Results for crystals of space group Cmc2_1 that contain silicon: volume per atom, formation energy and band gap on the k-point mesh

Runs with PBE+U in VASP give the volume per atom, formation energy and band gap on the k-point mesh of 8 crystals of space group Cmc2_1 that contain silicon shown below. Zero stands for any gap under 0.1 eV.

```
crystal      volume per atom (Å³)  formation energy (eV/atom)  gap on the k-point mesh (eV)
V2SiO5                       11.0                      -2.703                           2.4
Co2SiO5                      11.4                      -1.886                           1.4
Ni2SiO5                      11.7                      -1.667                           0.0
Cr2SiO5                      12.3                      -2.515                           1.6
Mn3SiSn3O8                   19.7                      -1.866                           0.7
EuDy3Zn5Si6                  19.8                      -0.447                           0.0
Gd2AgSiP                     23.1                      -0.804                           0.0
Eu2ZnSiP                     25.5                      -0.599                           0.0
```

As a rule, where the formation energy is higher, the band gap on the k-point mesh is smaller. Of the crystals listed, 5 contain oxygen. Their mean band gap on the k-point mesh is 1.2 eV, that of the others 0.0 eV.